# Computed ionisation energy, electron affinity and band gap of sheets that contain antimony

I computed ionisation energy, electron affinity and band gap for 7 sheets that contain antimony with LDA, using GPAW 26.7.0. The results are in the table. The structures were relaxed beforehand with PBEsol.

| crystal | ionisation energy (eV) | electron affinity (eV) | band gap (eV) |
|---|---|---|---|
| RhSbS4 | 5.89 | 5.7 | 0.2 |
| GeSnSb4S8 | 5.59 | 5.1 | 0.5 |
| BiSb3Te4SeS | 5.23 | 4.6 | 0.6 |
| BiSb3S6 | 6.08 | 5.5 | 0.6 |
| BiSb3Te4S2 | 5.28 | 4.6 | 0.7 |
| Sb2Se3 | 5.38 | 4.7 | 0.7 |
| Sb2SeS2 | 5.39 | 4.6 | 0.8 |

BiSb3S6 has the highest ionisation energy in the table, 6.08 eV. BiSb3Te4SeS has the lowest, 5.23 eV. Crystals with a higher ionisation energy mostly have a larger electron affinity too.

One exception: BiSb3S6 has a higher ionisation energy than RhSbS4, 6.08 eV against 5.89 eV, but its electron affinity is smaller, 5.5 eV against 5.7 eV. The 3 crystals that contain selenium have a mean ionisation energy of 5.33 eV. The others average 5.71 eV.